This table covers 16 crystals of three elements. It shows linear thermal expansion coefficient at 300 K, Debye temperature, longitudinal speed of sound and maximum zone-centre phonon frequency without LO shift. Each value is a PET-OMAD-S result from UPET.

\begin{tabular}{lrrrr}
\hline
crystal & linear thermal expansion at 300 K (×10⁻⁶/K) & elastic Debye temperature (K) & longitudinal speed of sound (km/s) & max. phonon at Γ, no LO shift (cm⁻¹) \\
\hline
GaIn2Sb3 (I-4m2) & 6.18 & 205.6 & 3.608 & 198.9 \\
NaAgCl2 (P4/mmm) & 32.42 & 223.6 & 3.866 & 215.7 \\
LiSbTe2 (R-3m) & 32.81 & 212.5 & 3.202 & 239.6 \\
InTlS2 (R-3m) & 19.34 & 220.2 & 3.541 & 265.0 \\
CaRu2Ge2 (I4/mmm) & 10.75 & 338.6 & 4.934 & 283.1 \\
Zn2SeS (P-4m2) & 7.01 & 304.9 & 4.772 & 284.4 \\
RuWSi (half-Heusler) & 6.85 & 320.6 & 5.418 & 304.7 \\
In3P2N (I-4m2) & 5.14 & 303.7 & 4.880 & 413.9 \\
Sc3ZrN4 (Pm-3m) & 6.42 & 843.5 & 9.172 & 536.8 \\
LiInO2 (I4\_1/amd) & 3.78 & 498.3 & 5.873 & 555.1 \\
GaBAs2 (R3m) & 6.11 & 399.7 & 5.463 & 627.3 \\
TaVN2 (P-6m2) & 5.36 & 678.2 & 7.292 & 637.4 \\
Hf2TaC3 (P-3m1) & 5.84 & 519.1 & 5.995 & 658.2 \\
TaMoC2 (P-3m1) & 5.79 & 627.1 & 7.148 & 684.3 \\
Al2BP3 (P3m1) & 3.09 & 580.4 & 8.133 & 698.6 \\
AlIn2N3 (P3m1) & 3.89 & 441.5 & 6.175 & 729.4 \\
\hline
\end{tabular}

Of all the crystals here, LiSbTe2 has the largest linear thermal expansion coefficient at 300 K. Its value is 32.81 ×10⁻⁶/K. The smallest linear thermal expansion coefficient at 300 K is that of Al2BP3, 3.09 ×10⁻⁶/K. Linear thermal expansion coefficient at 300 K and maximum zone-centre phonon frequency without LO shift tend to move in opposite directions. Where the linear thermal expansion coefficient at 300 K is larger, the maximum zone-centre phonon frequency without LO shift is mostly lower.

Not every crystal fits. CaRu2Ge2 has a larger linear thermal expansion coefficient at 300 K than GaIn2Sb3 (10.75 ×10⁻⁶/K against 6.18 ×10⁻⁶/K), but a higher maximum zone-centre phonon frequency without LO shift (283.1 cm⁻¹ against 198.9 cm⁻¹). A similar linear thermal expansion coefficient at 300 K does not mean a similar maximum zone-centre phonon frequency without LO shift. GaIn2Sb3 and GaBAs2 show this: 6.18 ×10⁻⁶/K and 6.11 ×10⁻⁶/K, but 198.9 cm⁻¹ and 627.3 cm⁻¹.